## Computed outward shift of the neighbours and maximum shift of a host atom of point defects in crystals that contain molybdenum

Each row is one of 12 point defects in crystals that contain molybdenum, and the columns give the outward shift of the neighbours and maximum shift of a host atom. The numbers are calculated, using rVV10 as implemented in the unnamed plane-wave code.

| crystal | crystal structure | defect | mean outward shift of neighbours (Å) | max. shift of a host atom (Å) |
|---|---|---|---|---|
| WMoTe4 | P-6m2 | Te-on-Mo antisite, cell of 24 atoms | 0.3 | 0.69 |
| Ta2MoTe2Se4 | P3m1 | Ta-on-Mo antisite, cell of 36 atoms | 0.1 | 0.14 |
| PtMo3Se8 | Pmm2 | Se vacancy (site 1 of 4), cell of 23 atoms | 0.0 | 0.17 |
| WMo3Te8 | Imm2 | W-on-Mo antisite (site 2 of 2), cell of 24 atoms | 0.0 | 0.01 |
| WMo3S8 | Imm2 | W-on-Mo antisite (site 1 of 2), cell of 24 atoms | 0.0 | 0.01 |
| WMoSe2S2 | Pm | S-on-Se antisite (site 4 of 4), cell of 24 atoms | 0.0 | 0.03 |
| W2MoS6 | Cm | S vacancy (site 5 of 6), cell of 35 atoms | 0.0 | 0.09 |
| MoSe2 | R3m | Mo vacancy, cell of 35 atoms | 0.0 | 0.04 |
| MoS2 | P6_3/mmc | Mo-on-S antisite, cell of 24 atoms | 0.0 | 0.06 |
| WMoSe4 | P-6m2 | Se vacancy (next to 3 W), cell of 23 atoms | -0.1 | 0.10 |
| TaWMo2S8 | Pmm2 | Mo-on-S antisite (next to 2 Mo and 1 W), cell of 24 atoms | -0.2 | 0.27 |
| MoO3 | P2_1/m | Mo vacancy, cell of 31 atoms | -0.6 | 1.52 |

If you look for a relation between the maximum shift of a host atom and the outward shift of the neighbours here, you won't find a clear one.